The formation energy and mean nearest-neighbour distance of 15 crystals of two elements follow. They were calculated with UPET, using PET-MAD-S 1.6+D3(BJ). Unlike the other columns, the mean atomic mass follows from the formula.

| crystal | structure | formation energy (eV/atom) | mean nearest-neighbour distance (Å) | mean atomic mass (u) |
|---|---|---|---|---|
| BaF2 | fluorite | -4.258 | 2.67 | 58.44 |
| CaF2 | Pmc2_1 | -4.098 | 2.25 | 26.02 |
| NaF | rock salt | -3.019 | 2.28 | 20.99 |
| TaP | I4_1md | -1.061 | 2.51 | 105.96 |
| ZnS | zinc blende | -1.060 | 2.32 | 48.72 |
| BiBr3 | C2/m | -1.039 | 2.87 | 112.17 |
| C5F4 | P2_1/c | -0.854 | 1.34 | 15.12 |
| CuCl | wurtzite | -0.548 | 2.29 | 49.50 |
| InTe | R3m | -0.466 | 2.82 | 121.21 |
| SrSi2 | P4_332 | -0.446 | 2.66 | 47.93 |
| GaTe | P6_3mc | -0.439 | 2.55 | 98.66 |
| Mg2Ge | antifluorite | -0.365 | 2.74 | 40.41 |
| B6P | R-3m | -0.338 | 1.76 | 13.69 |
| MgH2 | rutile | -0.254 | 1.91 | 8.77 |
| SiTe2 | P4_12_12 | -0.026 | 2.51 | 94.43 |

Of all entries, SiTe2 has the highest formation energy: -0.026 eV/atom. At the other end is BaF2, with -4.258 eV/atom. There is no clear link between the formation energy and the mean atomic mass in these data. Compare TaP and ZnS. Formation energy: -1.061 eV/atom and -1.060 eV/atom. Mean atomic mass: 105.96 u and 48.72 u. Similar formation energy, different mean atomic mass.